Computed bulk modulus, Young's modulus, mean nearest-neighbour distance and elastic constant C33 for crystals of space group P-3m1

Calculation setup: PBE, code GPAW 26.7.0. The table gives bulk modulus, Young's modulus, mean nearest-neighbour distance and elastic constant C33 for 15 crystals of space group P-3m1.

```
crystal     bulk modulus (GPa)  Young's modulus (GPa)  mean nearest-neighbour distance (Å)  C33 (GPa)
Hf2TiC3                 246.06                  431.7                                 2.27     465.71
Sc2InN3                 188.76                  289.8                                 2.27     368.66
Y2O3                    140.28                  118.8                                 2.28     172.58
In2O3                   103.83                   66.7                                 2.17      74.90
Si2Sn                    63.45                  102.5                                 2.43     137.91
Ge3TeS2                  58.40                  106.6                                 2.78      97.74
SrMg2P2                  54.52                   97.9                                 2.72      99.57
Na2PtC2                  50.93                   61.4                                 1.98     437.37
Rb2PtC2                  36.30                   43.2                                 2.19     293.83
BaCd2Sb2                 34.98                   43.7                                 3.05      56.64
K2SnF6                   24.94                   23.6                                 2.18      43.84
TiTl2F6                  24.17                   17.4                                 2.15      31.98
Rb2SnF6                  21.24                   23.6                                 2.23      26.68
Cs2SnF6                  18.57                   21.1                                 2.28      23.60
Cs2GaAgCl6                9.70                   10.7                                 2.71      29.87
```

Young's modulus ranges from 10.7 GPa for Cs2GaAgCl6 to 431.7 GPa for Hf2TiC3. As a rule, bulk modulus and Young's modulus go up together here: a higher bulk modulus mostly comes with a higher Young's modulus.

In2O3 and Ge3TeS2 do not fit the tendency. The bulk modulus of In2O3 is higher (103.83 GPa against 58.40 GPa), while its Young's modulus is lower (66.7 GPa against 106.6 GPa). For the 4 entries that contain fluorine, the average Young's modulus comes to 21.4 GPa, and for the remainder to 124.8 GPa.